The table below lists the formation energy, mean nearest-neighbour distance and density of 8 crystals that contain indium, all calculated with MACE-MPA-0+D3(BJ) in MACE.

| crystal | structure | formation energy (eV/atom) | mean nearest-neighbour distance (Å) | density (g/cm³) |
|---|---|---|---|---|
| Y7ScIn4N12 | I4/mmm | -1.19 | 2.3676 | 6.5 |
| AlGa5In2O12 | P1 | -2.13 | 1.8943 | 5.8 |
| InTe | P-6m2 | -0.27 | 2.8147 | 5.7 |
| Sc3InN4 | Cmmm | -1.56 | 2.2308 | 5.5 |
| In6SbAs5 | P3m1 | -0.15 | 2.6634 | 5.5 |
| Al5GaIn2O12 | P1 | -2.68 | 1.8287 | 4.8 |
| AlInAs2 | P3m1 | -0.27 | 2.4985 | 4.7 |
| Al5InAs6 | P31m | -0.38 | 2.4667 | 4.1 |

There is a rough trend that the formation energy is higher where the mean nearest-neighbour distance is larger. The trend breaks for InTe and In6SbAs5. InTe has a mean nearest-neighbour distance of 2.8147 Å and In6SbAs5 one of 2.6634 Å, yet the formation energy is -0.27 eV/atom for InTe and -0.15 eV/atom for In6SbAs5, so lower for InTe. If we split the table, the 3 crystals that contain arsenic average -0.27 eV/atom in formation energy, and the remaining ones -1.57 eV/atom. The formation energy ranges from -2.68 eV/atom for Al5GaIn2O12 up to -0.15 eV/atom for In6SbAs5.